Below are the density and mean nearest-neighbour distance for 18 crystals of two elements, calculated with SevenNet-0 as implemented in SevenNet.

| crystal | density (g/cm³) | mean nearest-neighbour distance (Å) |
|---|---|---|
| Ti3Fe5 (Im-3m) | 6.989 | 2.536 |
| CaSi2 (CdI2 type) | 2.452 | 2.619 |
| TiPd3 (Cu3Au type) | 10.033 | 2.780 |
| LiCu (CsCl type) | 4.640 | 2.540 |
| MnTe (R-3m) | 6.341 | 2.881 |
| ScAu2 (I4/mmm) | 12.923 | 2.881 |
| Ge7Sn (P3m1) | 5.134 | 2.517 |
| Si2Sn (I4/mmm) | 4.717 | 2.667 |
| AgCl (rock salt) | 5.372 | 2.808 |
| WSb2 (Fdd2) | 10.400 | 2.714 |
| NbSi2 (P6_222) | 5.578 | 2.590 |
| ZnF2 (P4_2/mnm) | 4.678 | 2.065 |
| PbF2 (Pnma) | 8.091 | 2.442 |
| Rh3Te4 (C2/m) | 8.619 | 2.676 |
| AgW3 (Cmmm) | 17.005 | 2.717 |
| TeSe (zinc blende) | 4.529 | 2.908 |
| HgSe (wurtzite) | 7.514 | 2.716 |
| GeSn2 (fluorite) | 6.076 | 3.019 |

Looking at the mean nearest-neighbour distance, the extremes are GeSn2 at 3.019 Å and ZnF2 at 2.065 Å. In this table the density and the mean nearest-neighbour distance show no clear relation to each other. Si2Sn and ZnF2 have nearly the same density (4.717 g/cm³ and 4.678 g/cm³), yet their mean nearest-neighbour distance differs clearly, at 2.667 Å and 2.065 Å.